Band gap, Young's modulus and volume per atom for a set of crystals that contain lead

Listed below are the band gap, Young's modulus and volume per atom of 11 crystals that contain lead, as calculated with LDA in the unnamed code. The mean atomic mass is not a result of the calculations. It follows directly from the chemical formula. Compared with measurements, LDA usually underestimates volumes slightly. The densities are therefore slightly too high. Whether every crystal listed here can actually be made is not something these calculations show, and some are known only on paper.

\begin{tabular}{lrrrrr}
\hline
crystal & structure & band gap (eV) & mean atomic mass (u) & Young's modulus (GPa) & volume per atom (Å³) \\
\hline
CaTi2PbO6 & P4/mmm & 1.9 & 43.90 & 279.48 & 11.4 \\
TiRuPb2O6 & P4/mmm & 0.0 & 65.93 & 236.99 & 11.7 \\
PbZrO3 & cubic perovskite & 2.4 & 69.28 & 223.02 & 13.9 \\
Ge2SnPbSe4 & P4/mmm & 0.0 & 98.38 & 98.11 & 24.1 \\
GeSnPb2Se4 & P4/mmm & 0.0 & 115.20 & 89.13 & 25.7 \\
NbPbS2 & P6\_3/mmc & 0.0 & 91.06 & 79.79 & 20.9 \\
Si2Pb3C & I-4m2 & 0.0 & 114.96 & 69.70 & 25.0 \\
PbBiClO2 & Cmcm & 1.9 & 96.73 & 67.82 & 18.4 \\
Pb4ICl7 & Pm & 2.9 & 100.32 & 35.72 & 25.4 \\
CsPbBrCl2 & P4/mmm & 1.2 & 98.18 & 27.19 & 35.4 \\
CsPbBr2Cl & P4/mmm & 1.2 & 107.07 & 26.15 & 37.0 \\
\hline
\end{tabular}

Of all entries, CaTi2PbO6 has the highest Young's modulus (279.48 GPa) and CsPbBr2Cl the lowest (26.15 GPa). On the whole, Young's modulus and volume per atom move in opposite directions: where the Young's modulus is higher, the volume per atom tends to be smaller. Against this tendency, GeSnPb2Se4 has a higher Young's modulus than PbBiClO2 (89.13 GPa against 67.82 GPa) but a larger volume per atom (25.7 Å³ against 18.4 Å³).